We calculated mean nearest-neighbour distance, work function and density of states near the Fermi level for 20 films with (110) faces that contain copper. The method was PBEsol. The program was the unnamed code. The results are listed below.

```
crystal             crystal structure                     film  mean nearest-neighbour distance (Å)  work function (eV)  DOS within 0.2 eV of the Fermi level (states/eV per atom)
CuSe(110)                 zinc blende                    9.6 Å                                2.322               5.660                                                      0.765
Al6Co5Ni4Cu5(110)                   –  10 Å, Ni at the surface                                2.397               4.959                                                      0.866
Al4Ni5Cu(110)                  P4/mmm                    6.1 Å                                2.404               4.838                                                      0.593
Al2GaNi3Cu3(110)                    –  12 Å, Ga at the surface                                2.424               4.852                                                      0.474
AlNiCu(110)                      I4mm                   12.3 Å                                2.427               4.851                                                      0.449
Al2InNi3Cu3(110)                    –  12 Å, In at the surface                                2.430               4.421                                                      0.468
Al2CoCu(110)                        –  10 Å, Al at the surface                                2.440               4.801                                                      0.487
Mn2FeCuPd2Si2(110)                  –   8 Å, Cu at the surface                                2.467               4.707                                                      0.498
Cu(110)                             –  11 Å, Cu at the surface                                2.468               4.495                                                      0.288
Ni5Cu2Pd3(110)                      –   9 Å, Cu at the surface                                2.491               4.855                                                      1.601
Cu7Ag2(110)                         –  11 Å, Ag at the surface                                2.505               4.269                                                      0.292
Al3CuRu2(110)                  P4/mmm                    8.6 Å                                2.519               4.806                                                      0.546
TiAlCu2(110)                  Heusler                    8.4 Å                                2.544               4.604                                                      0.629
Zr2Cu(110)                       C2/m                    9.0 Å                                2.618               3.403                                                      1.164
Sc5NiCu2Ag2(110)                    –   9 Å, Cu at the surface                                2.658               3.384                                                      0.976
Cu3Ag5Au(110)                       –  12 Å, Cu at the surface                                2.687               4.422                                                      0.313
Ga4In2Cu3Au9(110)                   –   8 Å, Ga at the surface                                2.711               4.758                                                      0.362
Hf4CuAu(110)                        –   9 Å, Cu at the surface                                2.748               3.753                                                      1.247
In2Cu3Au9Sn4(110)                   –   8 Å, Sn at the surface                                2.768               4.572                                                      0.423
YCu(110)                    CsCl type                   12.1 Å                                2.855               3.291                                                      0.771
```

Knowing the mean nearest-neighbour distance of a crystal here says little about its density of states near the Fermi level.